Below you'll find 10 crystals of space group I2_12_12_1 with their lattice parameter c, lattice parameter b, band gap and mean nearest-neighbour distance. These are calculated values. The method was PBE, run in GPAW 26.7.0.

\begin{tabular}{lrrrr}
\hline
crystal & c (Å) & b (Å) & band gap (eV) & mean nearest-neighbour distance (Å) \\
\hline
ZnCdTeSe & 12.4259 & 6.1524 & 0.718 & 2.60 \\
AlGaSbAs & 11.9190 & 5.9912 & 0.573 & 2.55 \\
ZnCdSeS & 11.7371 & 5.7953 & 1.012 & 2.46 \\
AlInAsP & 11.6271 & 5.8372 & 1.095 & 2.47 \\
GaAuAsCl & 11.3810 & 6.6576 & 0.232 & 2.43 \\
ZnGeAsP & 11.1238 & 5.6428 & 0.566 & 2.41 \\
MgGeAsP & 11.0224 & 5.9501 & 1.063 & 2.44 \\
GaCuAsCl & 10.7296 & 5.9967 & 0.221 & 2.42 \\
SiTeS & 9.4818 & 6.4292 & 1.163 & 2.30 \\
SiSeS & 8.9887 & 5.9255 & 2.490 & 2.21 \\
\hline
\end{tabular}

For mean nearest-neighbour distance, ZnCdTeSe is at the top with 2.60 Å. SiSeS is at the bottom with 2.21 Å. Crystals with a larger mean nearest-neighbour distance mostly have a larger lattice parameter c as well. It is a tendency, not a strict rule. AlInAsP is one case that doesn't fit. Its mean nearest-neighbour distance of 2.47 Å is larger than the 2.46 Å of ZnCdSeS. Its lattice parameter c of 11.6271 Å is smaller than the 11.7371 Å of ZnCdSeS.